This table collects calculated densities of states near the Fermi level for 8 crystals of two elements. The method throughout is mTASK, and the program is VASP. All structures were first relaxed with r2SCAN. Only then were the listed properties calculated, with a different method. The mean atomic mass listed here follows from the formula alone and is not an output of the calculations.

| crystal | structure | mean atomic mass (u) | DOS within 0.2 eV of the Fermi level (states/eV per atom) |
|---|---|---|---|
| Au5Sn | R32 | 183.9 | 0.25 |
| Ag5Sn | R32 | 109.7 | 0.25 |
| ZnTe | NiAs type | 96.5 | 0.21 |
| WP2 | Cmc2_1 | 81.9 | 0.15 |
| Cu5Sn | R32 | 72.7 | 0.25 |
| NbNi3 | I4/mmm | 67.2 | 0.36 |
| CaGe2 | rutile | 61.8 | 0.17 |
| Al3Ni2 | P-3m1 | 39.7 | 0.21 |

For these crystals the mean atomic mass and the density of states near the Fermi level appear unrelated, at least in any way that is clear from the table. The highest density of states near the Fermi level in the table belongs to NbNi3 (0.36 states/eV per atom). The lowest density of states near the Fermi level belongs to WP2 (0.15 states/eV per atom).